Table of shear modulus, elastic constant C44 and longitudinal speed of sound for crystals of space group P-4m2

Each row of the table is one of 10 crystals of space group P-4m2. The columns hold shear modulus, elastic constant C44 and longitudinal speed of sound. These were obtained from calculations with PBEsol in VASP.

\begin{tabular}{lrrr}
\hline
crystal & shear modulus (GPa) & C44 (GPa) & longitudinal speed of sound (km/s) \\
\hline
Ga3InN4 & 88 & 121 & 6.7 \\
ZrNbO4 & 75 & 34 & 6.9 \\
LiAgGeN2 & 57 & 38 & 5.6 \\
Si3Sn & 46 & 56 & 6.2 \\
LiAgSnN2 & 41 & 24 & 4.9 \\
Ga3CuP2Te2 & 36 & 44 & 4.7 \\
LiAgPbN2 & 35 & 29 & 4.1 \\
SiGeSn6 & 26 & 32 & 3.9 \\
In2BiP & 18 & 20 & 3.4 \\
LiIn3P2Te2 & 16 & 14 & 3.6 \\
\hline
\end{tabular}

- As a rule, the longitudinal speed of sound is higher in crystals whose shear modulus is higher.
- Compare Ga3InN4 with ZrNbO4. The shear modulus is 88 GPa for Ga3InN4 and 75 GPa for ZrNbO4, so it is higher for Ga3InN4. The longitudinal speed of sound is 6.7 km/s for Ga3InN4 and 6.9 km/s for ZrNbO4, which is lower for Ga3InN4.
- The series LiAgGeN2 5.6 km/s, LiAgSnN2 4.9 km/s, LiAgPbN2 4.1 km/s replaces one element by the next one down its group. Each step lowers the longitudinal speed of sound.